### Defect formation energy, outward shift of the neighbours and gap between filled and empty levels of point defects in crystals that contain oxygen

This table lists the defect formation energy, outward shift of the neighbours and gap between filled and empty levels of 11 point defects in crystals that contain oxygen. The values were calculated with PBEsol in VASP 6.6.1.

```
crystal     crystal structure                                             defect  defect formation energy (eV)  mean outward shift of neighbours (Å)  gap between filled and empty levels (eV)
MgGeO3                    R-3                       Ge vacancy, cell of 39 atoms                        11.316                                 0.234                                     0.000
Y2TaNbO8                   C2          Y vacancy (site 1 of 2), cell of 23 atoms                        14.984                                 0.146                                     0.000
ZrHf2TiO8                  Pm         Hf vacancy (site 2 of 2), cell of 23 atoms                        15.011                                 0.118                                     0.000
La3Al3N2O6                 Cm         Al vacancy (3-fold site), cell of 27 atoms                         7.818                                 0.106                                     0.198
Mg5ZnO6                  Cmmm  Zn-on-Mg antisite (site 2 of 3), cell of 24 atoms                         2.862                                 0.024                                     2.544
AlInCu2O4                P2/m         Cu vacancy (site 1 of 2), cell of 31 atoms                         0.968                                 0.016                                     0.000
K3Ta2NbO9              P4/mmm                Nb-on-Ta antisite, cell of 30 atoms                         0.613                                −0.002                                     1.568
CoSnBi2O6                  R3          O vacancy (site 2 of 2), cell of 29 atoms                         3.698                                −0.034                                     0.000
Al2SiO5                  Pnma         O vacancy (next to 3 Al), cell of 31 atoms                         6.668                                −0.090                                     3.237
Mg2ZnO3                    Cc          O vacancy (site 3 of 3), cell of 35 atoms                         4.882                                −0.102                                     1.948
AlBiO3                    R3c                Al-on-Bi antisite, cell of 40 atoms                        −2.088                                −0.252                                     2.982
```

Among these crystals, the outward shift of the neighbours is largest for the Ge vacancy in MgGeO3, with 0.234 Å. It is smallest for the Al-on-Bi antisite in AlBiO3, with −0.252 Å. The columns for defect formation energy and outward shift of the neighbours show a trend. The outward shift of the neighbours mostly increases as the defect formation energy increases. One exception can be seen when the O vacancy in Al2SiO5 is compared with the Zn-on-Mg antisite in Mg5ZnO6. The O vacancy in Al2SiO5 has the higher defect formation energy, 6.668 eV against 2.862 eV. But its outward shift of the neighbours is smaller, −0.090 Å against 0.024 Å. Two conditions apply to the defects. They are neutral. Their energies are taken relative to the pure elements, with which atoms are exchanged.